Table of point defects in crystals that contain sulfur with change in volume per atom and distance to the site's neighbours

Here we collect change in volume per atom and distance to the site's neighbours of 14 point defects in crystals that contain sulfur, each value calculated with rVV10 using the unnamed code.

| crystal | crystal structure | defect | change in volume (%) | mean distance to neighbours (Å) |
|---|---|---|---|---|
| PtSnS4 | P-3m1 | Sb-doped, cell of 24 atoms | 2.51 | 2.6446 |
| SiS2 | Ibam | Bi-doped, cell of 48 atoms | 2.37 | 2.6955 |
| GaTlSeS | P-6m2 | 5.56% Pb | 1.18 | 3.0338 |
| NbS2 | P6_3/mmc | 2.78% P | 0.97 | 2.4264 |
| MoS2 | P6_3/mmc | 12.5% Cu | 0.82 | 2.4500 |
| HfS3 | P2_1/m | Si-doped, cell of 32 atoms | 0.48 | 2.8155 |
| Mo2SBr2 | Cmcm | Te-doped, cell of 30 atoms | 0.47 | 2.7978 |
| Zr4Te3Se3S2 | P3m1 | I-doped, cell of 36 atoms | 0.35 | 3.0196 |
| WMoTe2S2 | P-6m2 | P-doped, cell of 24 atoms | -0.69 | 2.4862 |
| PtS2 | CdI2 type | 25% V | -0.69 | 2.4225 |
| GeSb2Te2S2 | R3m | 12.5% Cl | -0.75 | 3.1771 |
| SnS2 | CdI2 type | B-doped, cell of 27 atoms | -1.71 | 2.3880 |
| Mo4Te3Se4S | Pm | As-doped, cell of 24 atoms | -1.90 | 2.5739 |
| HfS2 | CdI2 type | Cr-doped, cell of 27 atoms | -2.92 | 2.4668 |

GeSb2Te2S2 with 12.5% Cl has the largest distance to the site's neighbours in the table, at 3.1771 Å, and B-doped SnS2 the smallest, at 2.3880 Å. The change in volume per atom and the distance to the site's neighbours vary here without any clear connection. For the 3 entries that contain selenium, the mean distance to the site's neighbours comes to 2.8758 Å. The other entries give 2.6155 Å.